Calculated surface energy, minimum direct gap and mean nearest-neighbour distance for films with (001) faces

The table below lists the surface energy, minimum direct gap and mean nearest-neighbour distance of 7 films with (001) faces, all calculated with HSE06 in VASP 6.6.1.

```json
[
  {"crystal": "SiN2(001)", "crystal structure": "Pa-3", "film": "8.9 Å", "surface energy (J/m²)": 2.476, "minimum direct gap (eV)": 4.813, "mean nearest-neighbour distance (Å)": 1.586},
  {"crystal": "TlCl(001)", "crystal structure": "rock salt", "film": "19.0 Å", "surface energy (J/m²)": 0.054, "minimum direct gap (eV)": 3.700, "mean nearest-neighbour distance (Å)": 3.040},
  {"crystal": "Ta2ZnO6(001)", "crystal structure": "P4_2/mnm", "film": "18.3 Å", "surface energy (J/m²)": 1.941, "minimum direct gap (eV)": 4.054, "mean nearest-neighbour distance (Å)": 1.925},
  {"crystal": "RhSbS(001)", "crystal structure": "P2_13", "film": "12.0 Å", "surface energy (J/m²)": 1.081, "minimum direct gap (eV)": 0.894, "mean nearest-neighbour distance (Å)": 2.403},
  {"crystal": "Ta2O5(001)", "crystal structure": "C2/c", "film": "8.0 Å", "surface energy (J/m²)": 1.578, "minimum direct gap (eV)": 4.565, "mean nearest-neighbour distance (Å)": 1.837},
  {"crystal": "LiInSi2O6(001)", "crystal structure": "C2/c", "film": "5.1 Å", "surface energy (J/m²)": 1.296, "minimum direct gap (eV)": 2.928, "mean nearest-neighbour distance (Å)": 1.678},
  {"crystal": "AgPbAsS3(001)", "crystal structure": "P2_1/c", "film": "10.8 Å", "surface energy (J/m²)": 0.224, "minimum direct gap (eV)": 2.490, "mean nearest-neighbour distance (Å)": 2.394}
]
```

In most rows, the mean nearest-neighbour distance is smaller when the surface energy is higher. This is a tendency rather than a strict rule. Compare Ta2ZnO6(001) and LiInSi2O6(001). Ta2ZnO6(001) has the higher surface energy, 1.941 J/m² against 1.296 J/m². But its mean nearest-neighbour distance, 1.925 Å, is larger than the 1.678 Å of LiInSi2O6(001). If we sort by surface energy, SiN2(001) comes out on top with 2.476 J/m² and TlCl(001) ends up last with 0.054 J/m².